The table below lists the surface energy and work function of 7 films with (001) faces, calculated with PBEsol in VASP 6.6.1.

<table>
<tr><th>crystal</th><th>crystal structure</th><th>film</th><th>surface energy (J/m²)</th><th>work function (eV)</th></tr>
<tr><td>WMo(001)</td><td>Imma</td><td>8.9 Å</td><td>3.3</td><td>4.815</td></tr>
<tr><td>MnAu2(001)</td><td>I4/mmm</td><td>13.0 Å</td><td>1.6</td><td>4.896</td></tr>
<tr><td>NiH(001)</td><td>rock salt</td><td>9.3 Å</td><td>1.6</td><td>4.967</td></tr>
<tr><td>CoAs2(001)</td><td>P2_1/c</td><td>5.3 Å</td><td>1.1</td><td>4.625</td></tr>
<tr><td>NbS2(001)</td><td>rutile</td><td>8.2 Å</td><td>0.9</td><td>4.780</td></tr>
<tr><td>AgAu2Sn(001)</td><td>Cmcm</td><td>4.9 Å</td><td>0.7</td><td>4.600</td></tr>
<tr><td>NbSeBr(001)</td><td>F-43m</td><td>15.5 Å</td><td>0.2</td><td>4.362</td></tr>
</table>

There is a clear tendency in the table. Crystals whose surface energy is higher usually have a work function that is larger. An exception is WMo(001): its surface energy is higher than that of NiH(001) (3.3 J/m² against 1.6 J/m²), yet its work function is smaller (4.815 eV against 4.967 eV).